For 8 crystals that contain germanium, the volumes per atom were calculated with LDA in VASP and are given in the table. The mean atomic mass column follows directly from each formula.

```
crystal,mean atomic mass (u),volume per atom (Å³)
Sc2GeTe4 (Cccm),96.13,27.40
Hg2GeSnAs4 (I-4),111.53,26.14
In3Ge (Fm-3m),104.27,23.12
SiGeO4 (Pc),27.45,14.47
Ni3PtGe4 (Pmc2_1),82.71,13.57
Si3GeC2 (Cmc2_1),30.15,13.01
Co2SiGe (P4/mmm),54.65,10.92
MgGeO3 (R-3),28.99,9.50
```

Volume per atom and mean atomic mass tend to rise together in this table. An exception: SiGeO4, with volume per atom 14.47 Å³, has a mean atomic mass of 27.45 u, while Co2SiGe, with volume per atom 10.92 Å³, has 54.65 u. So SiGeO4 has the larger volume per atom, but its mean atomic mass is lower.